Volumes per atom for a set of crystals of space group R3m that contain phosphorus

Below are volumes per atom for 7 crystals of space group R3m that contain phosphorus, as obtained from calculations with MACE-MPA-0 in MACE. The column for mean atomic mass is computed from the formula alone.

| crystal | mean atomic mass (u) | volume per atom (Å³) |
|---|---|---|
| ZnAlPSe | 50.6 | 22.040 |
| Al7As6P | 47.8 | 22.967 |
| Ga7As6P | 69.2 | 23.217 |
| Al2BiP | 73.5 | 26.042 |
| Al2In5As5P2 | 76.0 | 26.881 |
| In7As6P | 91.7 | 29.247 |
| BaZrPI | 96.6 | 29.624 |

A higher mean atomic mass mostly goes with a larger volume per atom in this table. The tendency does not hold for ZnAlPSe compared with Al7As6P. With mean atomic mass values of 50.6 u and 47.8 u, their volumes per atom are 22.040 Å³ and 22.967 Å³, so the volume per atom of ZnAlPSe is smaller.

The mean volume per atom is 24.483 Å³ among the 4 crystals that contain aluminium and 27.363 Å³ among the rest. Replacing one element by the next member of its group raises the volume per atom at each step: Al7As6P 22.967 Å³, Ga7As6P 23.217 Å³, In7As6P 29.247 Å³.